### Properties of films that contain oxygen: electron affinity, ionisation energy and minimum direct gap

For 9 films that contain oxygen, the electron affinity, ionisation energy and minimum direct gap were calculated with WC, using SIESTA, and are collected in the table. Structural relaxation had been carried out separately, with PBEsol, prior to these calculations.

| crystal | crystal structure | film | electron affinity (eV) | ionisation energy (eV) | minimum direct gap (eV) |
|---|---|---|---|---|---|
| LiTaO3(11-20) | R3c | 7.7 Å | 3.9 | 6.87 | 3.00 |
| MgSiO3(100) | C2/m | 20.7 Å | 3.4 | 6.54 | 3.22 |
| TiO2(001) | Pnma | 18.0 Å | 3.8 | 6.43 | 2.76 |
| LiNbO3(001) | C2/c | 4.9 Å | 3.3 | 6.19 | 2.96 |
| LiSiNO(100) | Pca2_1 | 10.4 Å | 2.4 | 6.05 | 3.70 |
| SrHf2PbO6(100) | I-42m | 11.4 Å | 2.6 | 5.58 | 2.95 |
| ZnO(100) | P4_2/mnm | 5.5 Å | 3.5 | 5.29 | 1.74 |
| ZrHfO4(110) | I4_1/a | 5.4 Å | 2.3 | 5.11 | 2.85 |
| Ag2O(111) | Pn-3m | 10.9 Å | 4.6 | 5.02 | 0.41 |

Crystals with a higher ionisation energy mostly have a larger minimum direct gap as well. Not all crystals follow this pattern. For LiTaO3(11-20), the ionisation energy is 6.87 eV and thus higher than the 6.05 eV of LiSiNO(100), while the minimum direct gap of LiTaO3(11-20) (3.00 eV) is smaller than that of LiSiNO(100) (3.70 eV). A second departure is seen between TiO2(001) and SrHf2PbO6(100). The ionisation energy is higher for TiO2(001) (6.43 eV) than for SrHf2PbO6(100) (5.58 eV), whereas the minimum direct gap is smaller for TiO2(001) (2.76 eV) than for SrHf2PbO6(100) (2.95 eV). The ionisation energy is highest for LiTaO3(11-20) and lowest for Ag2O(111), with values of 6.87 eV and 5.02 eV respectively.